# Notes on crystals that contain hafnium: Fermi velocity and minimum optical phonon frequency

The following 10 crystals that contain hafnium were calculated with PBEsol. The program was SIESTA. The table shows their Fermi velocity and minimum optical phonon frequency.

<table>
<tr><th>crystal</th><th>mean Fermi velocity (×10⁵ m/s)</th><th>min. optical phonon at Γ (cm⁻¹)</th></tr>
<tr><td>Hf2Au (I4/mmm)</td><td>5.1</td><td>94.8</td></tr>
<tr><td>HfGaAu2 (Heusler)</td><td>8.1</td><td>96.0</td></tr>
<tr><td>MgHfTlAg (F-43m)</td><td>5.6</td><td>98.3</td></tr>
<tr><td>HfWSi (half-Heusler)</td><td>2.1</td><td>117.1</td></tr>
<tr><td>HfCrMo2 (P2/m)</td><td>4.4</td><td>144.9</td></tr>
<tr><td>HfMoSi2 (Pmm2)</td><td>5.6</td><td>145.5</td></tr>
<tr><td>HfMoN2 (P-3m1)</td><td>3.9</td><td>155.5</td></tr>
<tr><td>ZrHfN2 (P4/mmm)</td><td>10.7</td><td>181.1</td></tr>
<tr><td>HfNbCN (P-6m2)</td><td>6.0</td><td>184.1</td></tr>
<tr><td>HfCoSi (half-Heusler)</td><td>1.7</td><td>197.6</td></tr>
</table>

The minimum optical phonon frequency reaches its maximum for HfCoSi and its minimum for Hf2Au. The two values are 197.6 cm⁻¹ and 94.8 cm⁻¹. No clear connection between the Fermi velocity and the minimum optical phonon frequency can be seen here. We may divide the table into two groups. The 3 crystals that contain nitrogen have a mean minimum optical phonon frequency of 173.6 cm⁻¹. The others have one of 127.7 cm⁻¹.